### Maximum gap near the Fermi level and maximum atomic spin moment of point defects in crystals that contain zinc

The table below lists the maximum gap near the Fermi level and maximum atomic spin moment of 11 point defects in crystals that contain zinc, all calculated with r2SCAN in VASP. Before these calculations, the structures were relaxed with a different method, PBEsol.

```json
[
  {"crystal": "ZnSiN2", "crystal structure": "R3m", "defect": "N vacancy (next to 3 Si and 1 Zn), −1.2% biaxial strain in the (0001) plane, cell of 27 atoms", "max. gap near the Fermi level (eV)": 0.5, "max. spin moment of an atom (μB)": 0.11},
  {"crystal": "ZnS", "crystal structure": "P6_3mc", "defect": "12.5% N", "max. gap near the Fermi level (eV)": 0.7, "max. spin moment of an atom (μB)": 0.58},
  {"crystal": "MgZnCd2S4", "crystal structure": "P3m1", "defect": "Sb-doped, cell of 32 atoms", "max. gap near the Fermi level (eV)": 0.8, "max. spin moment of an atom (μB)": 0.29},
  {"crystal": "ZnO", "crystal structure": "P4_2/mnm", "defect": "N-doped, cell of 32 atoms", "max. gap near the Fermi level (eV)": 0.8, "max. spin moment of an atom (μB)": 0.36},
  {"crystal": "MgZnCd2O4", "crystal structure": "Pm", "defect": "Cd vacancy (site 2 of 2), cell of 31 atoms", "max. gap near the Fermi level (eV)": 1.1, "max. spin moment of an atom (μB)": 0.29},
  {"crystal": "MgZn4O5", "crystal structure": "R3m", "defect": "6.67% N", "max. gap near the Fermi level (eV)": 1.3, "max. spin moment of an atom (μB)": 0.48},
  {"crystal": "MgZnTe2", "crystal structure": "P-4m2", "defect": "Ga-doped, cell of 32 atoms", "max. gap near the Fermi level (eV)": 1.4, "max. spin moment of an atom (μB)": 0.23},
  {"crystal": "InGaZnO4", "crystal structure": "R3m", "defect": "In vacancy, cell of 27 atoms", "max. gap near the Fermi level (eV)": 1.8, "max. spin moment of an atom (μB)": 0.48},
  {"crystal": "ZnIn2S4", "crystal structure": "spinel", "defect": "Li-doped, cell of 28 atoms", "max. gap near the Fermi level (eV)": 2.1, "max. spin moment of an atom (μB)": 0.06},
  {"crystal": "MgZnO2", "crystal structure": "P3m1", "defect": "Mg vacancy (site 3 of 3), cell of 35 atoms", "max. gap near the Fermi level (eV)": 2.3, "max. spin moment of an atom (μB)": 0.33},
  {"crystal": "ZnBe3O4", "crystal structure": "I-42m", "defect": "Zn vacancy, +0.5% biaxial strain in the (001) plane, cell of 39 atoms", "max. gap near the Fermi level (eV)": 4.7, "max. spin moment of an atom (μB)": 0.33}
]
```

Knowing the maximum atomic spin moment of a crystal in this table tells us little about its maximum gap near the Fermi level.